# A survey of crystals with the bcc structure: computed density and lattice parameter a

The following table reports calculated values of the density and lattice parameter a for 11 crystals with the bcc structure, obtained at the PBE+D3(BJ) level in VASP.

| crystal | density (g/cm³) | a (Å) |
|---|---|---|
| Ca | 1.66 | 4.31 |
| Bi | 11.54 | 3.92 |
| Ir | 21.70 | 3.09 |
| Li | 0.63 | 3.31 |
| Au | 18.95 | 3.26 |
| Ag | 10.53 | 3.24 |
| Ta | 16.95 | 3.29 |
| Fe | 8.40 | 2.81 |
| Hf | 13.81 | 3.50 |
| Al | 2.77 | 3.19 |
| Zn | 7.52 | 3.07 |

At one end of the range of lattice parameters a stands Ca with 4.31 Å, at the other Fe with 2.81 Å. Within this table, the lattice parameter a and the density show no clear relation to each other. A similar lattice parameter a does not guarantee a similar density: Li and Ta, with 3.31 Å and 3.29 Å, have densities of 0.63 g/cm³ and 16.95 g/cm³.